## Computed maximum atomic spin moment and defect formation energy for point defects in crystals that contain gold

The table lists the calculated maximum atomic spin moment and defect formation energy of 8 point defects in crystals that contain gold. All values were obtained with PBE in VASP.

```
crystal  crystal structure                                                                 defect  max. spin moment of an atom (μB)  defect formation energy (eV)
KAuF4               I4/mcm                                       F interstitial, cell of 25 atoms                              0.38                         0.369
Au2BrCl             I4_1md  Cl vacancy, −2.4% biaxial strain in the (001) plane, cell of 31 atoms                              0.12                         1.933
MnAu2               I4/mmm                                           Au vacancy, cell of 26 atoms                              3.92                         0.900
NiAu                  R-3m                                    Ni-on-Au antisite, cell of 32 atoms                              0.55                        -0.356
CrAuS2                R-3m                                           Au vacancy, cell of 27 atoms                              2.83                         0.631
Ti6AgAu              Fm-3m                                           Ti vacancy, cell of 31 atoms                              0.57                         1.793
CrAuO2                R-3m                                    Cr-on-Au antisite, cell of 28 atoms                              3.78                        -0.717
MnAlAu2            Heusler                                    Au-on-Al antisite, cell of 32 atoms                              3.81                         0.731
```

The highest defect formation energy in the table is found for the Cl vacancy in Au2BrCl, at 1.933 eV, and the lowest for the Cr-on-Au antisite in CrAuO2, at -0.717 eV. For the crystals in the table, the maximum atomic spin moment gives no clear indication of the defect formation energy. For the Cr-on-Au antisite in CrAuO2 and the Au-on-Al antisite in MnAlAu2, nearly identical maximum atomic spin moments (3.78 μB vs 3.81 μB) are accompanied by distinctly different defect formation energies (-0.717 eV vs 0.731 eV). Defect energies are reported for neutral defects, with atoms exchanged with the pure elements.